Table of point defects in crystals that contain hafnium with distance to the site's neighbours, change in volume per atom and density of states near the Fermi level

Here are 11 point defects in crystals that contain hafnium with their distance to the site's neighbours, change in volume per atom and density of states near the Fermi level. These values come from r2SCAN calculations run in GPAW 26.7.0.

```
crystal    crystal structure                                          defect  mean distance to neighbours (Å)  change in volume (%)  DOS within 0.4 eV of the Fermi level (states/eV per atom)
Zr5HfN6                P-6m2                                         16.7% B                             2.34                 3.419                                                       0.34
Hf2TlC              P6_3/mmc                                           25% S                             2.55                 3.218                                                       0.35
Hf4CN3                I4/mmm                                         16.7% B                             2.30                 2.378                                                       0.21
Ba2HfRuO6              Fm-3m                                         16.7% N                             2.05                 1.694                                                       0.16
HfPd2                 I4/mmm  20% Y, +2.4% biaxial strain in the (001) plane                             2.95                 1.568                                                       0.56
Hf2SiAs3               P-4m2                                          25% Zr                             2.82                 0.644                                                       0.28
HfMo2            cubic Laves                                        12.5% Sc                             3.17                -0.050                                                       0.59
HfWN2                    P-6                                        16.7% Mo                             2.02                -0.073                                                       0.15
HfZn2            cubic Laves                                        6.25% Cu                             2.54                -0.514                                                       0.90
HfTaC2                  R-3m                                         14.3% W                             2.23                -0.601                                                       0.27
Hf2InC              P6_3/mmc                                          25% Ta                             2.21                -3.519                                                       0.30
```

Of all the entries, HfWN2 with 16.7% Mo has the lowest density of states near the Fermi level (0.15 states/eV per atom), while HfZn2 with 6.25% Cu has the highest (0.90 states/eV per atom). Density of states near the Fermi level and distance to the site's neighbours broadly move in the same direction in this set: a higher density of states near the Fermi level tends to come with a larger distance to the site's neighbours. Zr5HfN6 with 16.7% B and Hf2SiAs3 with 25% Zr go against the trend. The density of states near the Fermi level is higher for Zr5HfN6 with 16.7% B (0.34 states/eV per atom versus 0.28 states/eV per atom), but the distance to the site's neighbours of Zr5HfN6 with 16.7% B (2.34 Å) is smaller than that of Hf2SiAs3 with 25% Zr (2.82 Å).